This page collects the elastic constant C44, longitudinal speed of sound, maximum zone-centre phonon frequency without LO shift and elastic constant C12 of 13 crystals of space group P4/mmm, as calculated with PET-OMAD-S in UPET.

```
crystal     C44 (GPa)  longitudinal speed of sound (km/s)  max. phonon at Γ, no LO shift (cm⁻¹)  C12 (GPa)
LuAl2InAs4         11                                 4.2                                 207.7         73
Ta2Al5Cu           88                                 5.5                                 346.2        123
CaMg2SbN           54                                 6.0                                 422.1         61
NbW3               97                                 4.8                                 250.9        195
ZnRu2Si           113                                 5.9                                 327.2        180
Al2CuRh           104                                 5.8                                 363.5        118
AlMoN2             49                                 8.1                                 566.7        250
TiAlMo2            48                                 5.7                                 361.8        143
ZrSiN2             36                                 7.3                                 564.2        109
TaRh               96                                 4.7                                 193.2        117
TaNbRu2            67                                 5.2                                 214.8        147
Hf3TiN4           115                                 6.1                                 643.6        211
Cs2AgSbI6           6                                 2.5                                 118.2         11
```

In this set, Cs2AgSbI6 has the lowest maximum zone-centre phonon frequency without LO shift, at 118.2 cm⁻¹, and Hf3TiN4 the highest maximum zone-centre phonon frequency without LO shift, at 643.6 cm⁻¹. A higher longitudinal speed of sound tends to go with a higher maximum zone-centre phonon frequency without LO shift, although not in every case. Comparing ZnRu2Si and TiAlMo2 shows an exception. The longitudinal speed of sound is higher for ZnRu2Si (5.9 km/s) than for TiAlMo2 (5.7 km/s). The maximum zone-centre phonon frequency without LO shift, however, is lower for ZnRu2Si (327.2 cm⁻¹) than for TiAlMo2 (361.8 cm⁻¹). The longitudinal speed of sound of CaMg2SbN and of Hf3TiN4 is nearly identical, at 6.0 km/s and 6.1 km/s, yet the maximum zone-centre phonon frequency without LO shift is 422.1 cm⁻¹ for CaMg2SbN and 643.6 cm⁻¹ for Hf3TiN4. The mean maximum zone-centre phonon frequency without LO shift is 549.2 cm⁻¹ for the 4 crystals that contain nitrogen and 264.8 cm⁻¹ for all the others.